### Computed mean nearest-neighbour distance and surface energy for films that contain copper

We calculated the mean nearest-neighbour distance and surface energy of 12 films that contain copper with EAM, using LAMMPS, and the results are given below.

```
crystal          crystal structure    film  mean nearest-neighbour distance (Å)  surface energy (J/m²)
Cu3Pt(100)                    P2/m   4.2 Å                                 2.39                  2.497
NiCu4(10-11)                  R-3m   4.3 Å                                 2.45                  2.401
NiCu6(100)                    C2/m  12.6 Å                                 2.52                  2.216
FeNiCu(11-20)                 P3m1   3.7 Å                                 2.46                  1.843
Co3Cu(111)              Cu3Au type   6.1 Å                                 2.49                  1.836
Cu5Au2(100)                   C2/m   8.7 Å                                 2.52                  1.688
FeCu4(10-11)                  R-3m   6.6 Å                                 2.45                  1.669
Fe2NiCu(110)                P4/mmm   3.6 Å                                 2.49                  1.624
AlCu3(010)                  P2_1/m   8.1 Å                                 2.52                  1.498
AlCu2Ag2(11-20)                R3m   8.4 Å                                 2.61                  1.240
Al2CuAg(110)                  P4mm   4.0 Å                                 2.67                  1.192
Al7Cu(110)                    Pmmm   6.8 Å                                 2.75                  1.002
```

- Where the surface energy was higher, the mean nearest-neighbour distance was usually smaller.
- One exception was NiCu6(100): its surface energy was higher than that of FeCu4(10-11) (2.216 J/m² against 1.669 J/m²), yet its mean nearest-neighbour distance was larger (2.52 Å against 2.45 Å).
- The surface energy ranged from 1.002 J/m² for Al7Cu(110) to 2.497 J/m² for Cu3Pt(100).